# The ionisation energy and minimum direct gap of films with (100) faces

Calculations with rSCAN in VASP provide the ionisation energy and minimum direct gap of 19 films with (100) faces, which are set out in the table below. The geometries were not relaxed anew here, but taken from an earlier relaxation with PBEsol.

```
crystal          crystal structure                     film  ionisation energy (eV)  minimum direct gap (eV)
GeO2(100)                   rutile                    8.9 Å                   8.957                    2.809
CaHgF4(100)                   Cmmm                   10.9 Å                   8.268                    2.471
TiO2(100)                 P4_2/mnm                    6.9 Å                   8.263                    2.487
Ga2O3(100)                       –  12 Å, Ga at the surface                   7.446                    2.879
TaNO(100)                     C2/m                   12.4 Å                   7.220                    2.834
Ga3InO6(100)                     –  12 Å, In at the surface                   7.059                    2.704
RbC2N3(100)                   Pbcm                    8.6 Å                   6.547                    4.979
ZnCd2Hg2S5(100)               Imm2                    6.1 Å                   5.920                    1.548
Al2AsP(100)                 Pmn2_1                    5.9 Å                   5.727                    0.634
Ag2Se(100)              P2_12_12_1                    9.0 Å                   5.653                    1.555
GaInP2(100)                 Pmn2_1                    8.0 Å                   5.598                    1.653
ZrO2(100)                 P4_2/nmc                    9.0 Å                   5.393                    3.578
Hg3Te2Se(100)                I-4m2                    9.1 Å                   5.213                    0.731
Pb5Te2Se3(100)                C2/m                   12.7 Å                   5.008                    1.218
Ga3Sb2As(100)                I-4m2                    8.4 Å                   4.806                    0.660
HfWO4(100)                    P2_1                    9.8 Å                   4.803                    0.528
Pb2SeS(100)                 Pmn2_1                    8.6 Å                   4.715                    1.360
Si5Sn(100)                   I-4m2          7.9 Å, H-capped                   4.672                    1.038
ZrSe2(100)                  Pca2_1                   10.0 Å                   4.269                    1.178
```

The largest minimum direct gap in the table is found for RbC2N3(100), namely 4.979 eV, and the smallest for HfWO4(100), namely 0.528 eV. In most cases, a crystal whose minimum direct gap is larger than that of another also has the higher ionisation energy of the two, though some pairs depart from this pattern. ZrO2(100) runs against this tendency: its minimum direct gap of 3.578 eV is larger than that of CaHgF4(100) (2.471 eV), yet its ionisation energy, 5.393 eV, is lower than the 8.268 eV found for CaHgF4(100). A further exception is found for Pb2SeS(100) and Al2AsP(100). Of the two, Pb2SeS(100) has the larger minimum direct gap (1.360 eV against 0.634 eV), yet its ionisation energy of 4.715 eV is lower than the 5.727 eV of Al2AsP(100).